Calculated values of density, volume per atom and formation energy for crystals of space group P-3m1

I computed the density, volume per atom and formation energy of 7 crystals of space group P-3m1 at the PBE+D3(BJ) level with the unnamed plane-wave code, and the table below summarizes the values. I derived the mean atomic mass from the chemical formula, not from the calculations.

```
crystal    density (g/cm³)  volume per atom (Å³)  mean atomic mass (u)  formation energy (eV/atom)
Zr3SnS8               4.06                  22.1                 54.07                       -1.34
ZrHf2VSe8             6.83                  22.9                 94.24                       -1.13
ZrHf2VS8              5.13                  20.4                 62.97                       -1.46
Hf2SeS3               6.58                  22.4                 88.69                       -1.60
TiPtSe4               7.47                  20.7                 93.14                       -0.73
In2CdSiO4             6.18                  14.6                 54.27                       -1.11
ZrHf2VTe8             7.72                  27.2                126.66                       -0.69
```

There is a general tendency for the mean atomic mass to be higher when the volume per atom is larger. The tendency does not hold for Zr3SnS8 and ZrHf2VS8. The volume per atom of Zr3SnS8 is larger (22.1 Å³, against 20.4 Å³ for ZrHf2VS8). Its mean atomic mass is lower (54.07 u, against 62.97 u). I obtain the largest volume per atom for ZrHf2VTe8, with 27.2 Å³, and the smallest for In2CdSiO4, with 14.6 Å³. Of the crystals in the table, 4 contain hafnium. Their mean volume per atom is 23.2 Å³, while that of the others is 19.1 Å³. For the series ZrHf2VS8 20.4 Å³, ZrHf2VSe8 22.9 Å³, ZrHf2VTe8 27.2 Å³, in which a single element moves down its group, I find a volume per atom that increases at each step.